Energy above the bulk, layer spacing and mean nearest-neighbour distance across sheets that contain chlorine

For 7 sheets that contain chlorine we now have energy above the bulk, layer spacing and mean nearest-neighbour distance, calculated at the vdW-DF-cx level in SIESTA. They are all in the table.

```
crystal      form  energy above the bulk (J/m²)  layer spacing (Å)  mean nearest-neighbour distance (Å)
CrCl3    2 layers                          0.33               5.71                               2.3371
CoCl2    4 layers                          0.29               5.80                               2.4113
YCl3     2 layers                          0.21               6.03                               2.6354
ZnCl2    2 layers                          0.26               5.48                               2.3131
ZrNCl    2 layers                          0.27               9.26                               2.3355
AlCl3    2 layers                          0.27               5.85                               2.3512
CdCl2    4 layers                          0.30               5.86                               2.6502
```

There is no obvious pattern linking layer spacing to energy above the bulk among these crystals. CrCl3 comes out with the highest energy above the bulk, 0.33 J/m². The lowest energy above the bulk belongs to YCl3, at 0.21 J/m².